We calculated the isotopically pure lattice thermal conductivity at 300 K and volume per atom of 6 crystals that contain aluminium. The method was PET-MAD-S 1.6+D3(BJ), and the program was UPET 0.3.1. The results are in the table.

| crystal | structure | lattice thermal conductivity at 300 K, single isotopes (W/(m K)) | volume per atom (Å³) |
|---|---|---|---|
| AlBAs2 | R3m | 84.1 | 18.015 |
| AlGa2P3 | Imm2 | 49.9 | 20.046 |
| Al2SbP | P-4m2 | 41.6 | 24.344 |
| AlGa2Sb3 | Imm2 | 40.5 | 28.643 |
| AlGa2As3 | Imm2 | 35.8 | 22.498 |
| AlInAs2 | P-4m2 | 24.9 | 25.136 |

A higher isotopically pure lattice thermal conductivity at 300 K generally went with a smaller volume per atom. This was a tendency, not a strict rule. The tendency failed for Al2SbP and AlGa2As3. Al2SbP had a higher isotopically pure lattice thermal conductivity at 300 K (41.6 W/(m K) against 35.8 W/(m K)). But its volume per atom of 24.344 Å³ was larger than the 22.498 Å³ of AlGa2As3. Down one group, the isotopically pure lattice thermal conductivity at 300 K showed no steady trend: AlGa2P3 49.9 W/(m K), AlGa2As3 35.8 W/(m K), AlGa2Sb3 40.5 W/(m K).